The shear modulus and elastic constant C44 shown for these 10 crystals of space group P-3m1 come from PET-OMat-S calculations run in UPET.

| crystal | shear modulus (GPa) | C44 (GPa) |
|---|---|---|
| TiPdTe4 | 11.9 | 11.1 |
| HfPdTe4 | 12.8 | 8.0 |
| ZrPdTe4 | 14.0 | 9.7 |
| Zn2SnS3 | 28.2 | 29.4 |
| BaSrPt2P2 | 31.4 | 29.0 |
| Co2IrSi6 | 53.5 | 59.9 |
| VCo2Si6 | 58.1 | 102.1 |
| Ti4Sn2CN | 78.3 | 90.3 |
| MnFe2Ni9 | 93.9 | 81.2 |
| Co6Ir | 102.3 | 84.9 |

- A higher elastic constant C44 mostly goes with a higher shear modulus.
- VCo2Si6 has a higher elastic constant C44 than MnFe2Ni9 (102.1 GPa against 81.2 GPa). Its shear modulus, at 58.1 GPa, is nevertheless lower than the 93.9 GPa of MnFe2Ni9.
- The 3 crystals that contain palladium have a mean elastic constant C44 of 9.6 GPa. The others average 68.1 GPa.